### Maximum zone-centre phonon frequency without LO shift, density and minimum optical phonon frequency for crystals of space group R3m that contain arsenic

For 12 crystals of space group R3m that contain arsenic, the maximum zone-centre phonon frequency without LO shift, density and minimum optical phonon frequency were calculated with GFN1-xTB in tblite. The values are given below.

```
crystal      max. phonon at Γ, no LO shift (cm⁻¹)  density (g/cm³)  min. optical phonon at Γ (cm⁻¹)
Ga5SbAs4                                    243.0            5.100                               26
In5AsP4                                     349.2            4.778                               26
Ga4As3P                                     316.2            4.703                               43
Al2Ga2SbAs3                                 338.5            4.686                               25
GaIn4AsP4                                   362.9            4.683                               25
Al2Ga3As4N                                  430.1            4.600                               34
Al2Ga3As5                                   346.8            4.592                               35
B4As2PN                                     916.7            4.451                              110
Al4GaAs5                                    366.4            4.142                               36
Al4GaAs4P                                   419.2            3.838                               38
Al4As3P                                     414.7            3.501                               40
Al4SbAsP2                                   454.7            3.430                               15
```

The maximum zone-centre phonon frequency without LO shift and the density tend to move in opposite directions. An exception is Al2Ga3As4N: its maximum zone-centre phonon frequency without LO shift is higher than that of Al4GaAs5 (430.1 cm⁻¹ against 366.4 cm⁻¹), yet its density is higher (4.600 g/cm³ against 4.142 g/cm³). B4As2PN and Al4As3P likewise depart from the tendency. The maximum zone-centre phonon frequency without LO shift of B4As2PN is higher (916.7 cm⁻¹ against 414.7 cm⁻¹), but its density, at 4.451 g/cm³, is higher than the 3.501 g/cm³ of Al4As3P. Of all entries, the density is highest for Ga5SbAs4, at 5.100 g/cm³, and lowest for Al4SbAsP2, at 3.430 g/cm³. The 7 crystals that contain aluminium have a mean density of 4.113 g/cm³, the others one of 4.743 g/cm³.

Calculations of this kind do not show whether all of these crystals can be made. Some of them exist only on paper.